**Crystals that contain silicon: density and mean nearest-neighbour distance**

The density and mean nearest-neighbour distance of 9 crystals that contain silicon were obtained from SevenNet-l3i5 calculations run in SevenNet, and the results are tabulated here. The mean atomic mass in the table was not a result of the calculations but followed from the formula.

```
crystal        structure  density (g/cm³)  mean nearest-neighbour distance (Å)  mean atomic mass (u)
SiSn                  Cm              4.5                               2.5074                  73.4
WSiGe                 Cm             10.9                               2.6602                  94.9
VCoSi               Pnma              6.3                               2.3352                  46.0
Si2Ge2SnC           Imm2              4.7                               2.1055                  55.4
CoPt2Si6            Immm              7.7                               2.3468                  68.6
Si6GeC                Cm              2.9                               2.1565                  31.6
SiGeO4            C222_1              3.0                               1.6546                  27.5
Hf4Si2GeSnO16      P-4m2              7.1                               1.8099                  50.7
Si2GeO6               C2              3.0                               1.6440                  25.0
```

Where the mean nearest-neighbour distance was larger, the mean atomic mass was usually higher too. One counterexample was VCoSi, whose mean nearest-neighbour distance of 2.3352 Å was larger than that of Si2Ge2SnC, at 2.1055 Å. Its mean atomic mass, 46.0 u, was nevertheless lower than the 55.4 u found for Si2Ge2SnC. The values for Si6GeC and Hf4Si2GeSnO16 did not follow the tendency either. The mean nearest-neighbour distance was 2.1565 Å for Si6GeC and 1.8099 Å for Hf4Si2GeSnO16, so it was larger for Si6GeC, and yet the mean atomic mass of Si6GeC, at 31.6 u, was lower than the 50.7 u of Hf4Si2GeSnO16. The largest mean nearest-neighbour distance in the table, 2.6602 Å, was found for WSiGe. The smallest, 1.6440 Å, was found for Si2GeO6.